The table below lists the change in volume per atom and density of states near the Fermi level of 8 point defects in crystals that contain boron, calculated with PBEsol in the unnamed plane-wave code.

```
crystal	crystal structure	defect	change in volume (%)	DOS within 0.4 eV of the Fermi level (states/eV per atom)
B13C2	R-3m	7.69% N	-4.5	0.07
Hf3Ta3BC5	Cm	11.1% Ti	-0.3	0.26
ThOs2B2	Fddd	La-doped, cell of 30 atoms	0.2	0.34
ThTiB4	Cmmm	La-doped, cell of 24 atoms	0.4	0.38
MgB2	P6/mmm	Sn-doped, cell of 72 atoms	0.7	0.22
AlMoB	Cmcm	N-doped, cell of 30 atoms	1.3	0.26
ThCr2B6	Immm	5.56% F	2.6	0.46
VB2	P6/mmm	Al-doped, cell of 24 atoms	5.6	0.40
```

At the top of the density of states near the Fermi level range sits ThCr2B6 with 5.56% F with 0.46 states/eV per atom. At the bottom is B13C2 with 7.69% N with 0.07 states/eV per atom. As a general tendency, a larger change in volume per atom goes with a higher density of states near the Fermi level in this table. Compare Sn-doped MgB2 with La-doped ThOs2B2. The change in volume per atom of Sn-doped MgB2 is larger (0.7 % against 0.2 %), yet its density of states near the Fermi level (0.22 states/eV per atom) is lower than that of La-doped ThOs2B2 (0.34 states/eV per atom). Comparing N-doped AlMoB with La-doped ThTiB4 gives another exception. The change in volume per atom is larger for N-doped AlMoB (1.3 %, compared with 0.4 % for La-doped ThTiB4), yet the density of states near the Fermi level of N-doped AlMoB is lower (0.26 states/eV per atom, compared with 0.38 states/eV per atom for La-doped ThTiB4). Mean density of states near the Fermi level: 0.39 states/eV per atom for the 3 crystals that contain thorium, 0.24 states/eV per atom for all others.